Computed mean nearest-neighbour distance and maximum zone-centre phonon frequency without LO shift of crystals that contain zirconium

The following 6 crystals that contain zirconium were calculated with PET-OMat-S in UPET, and the table reports their mean nearest-neighbour distance and maximum zone-centre phonon frequency without LO shift.

```
crystal            mean nearest-neighbour distance (Å)  max. phonon at Γ, no LO shift (cm⁻¹)
LaZrTaO6 (P312)                                  2.071                                   711
SrMgZrVO6 (F-43m)                                2.124                                   843
ZrHfN (Pmn2_1)                                   2.246                                   502
ZrTi2TaSi4 (Pmm2)                                2.608                                   392
ZrHfGe2 (Immm)                                   2.750                                   240
Zr10Pb7 (P-31m)                                  2.960                                   213
```

- Of all entries, Zr10Pb7 shows the largest mean nearest-neighbour distance (2.960 Å). At the other end stands LaZrTaO6, with 2.071 Å.
- A larger mean nearest-neighbour distance usually goes with a lower maximum zone-centre phonon frequency without LO shift in this table.
- One departure concerns SrMgZrVO6 and LaZrTaO6. The mean nearest-neighbour distance is 2.124 Å for SrMgZrVO6 and 2.071 Å for LaZrTaO6, while the maximum zone-centre phonon frequency without LO shift is 843 cm⁻¹ and 711 cm⁻¹ respectively, so the maximum zone-centre phonon frequency without LO shift of SrMgZrVO6 is higher despite the larger mean nearest-neighbour distance.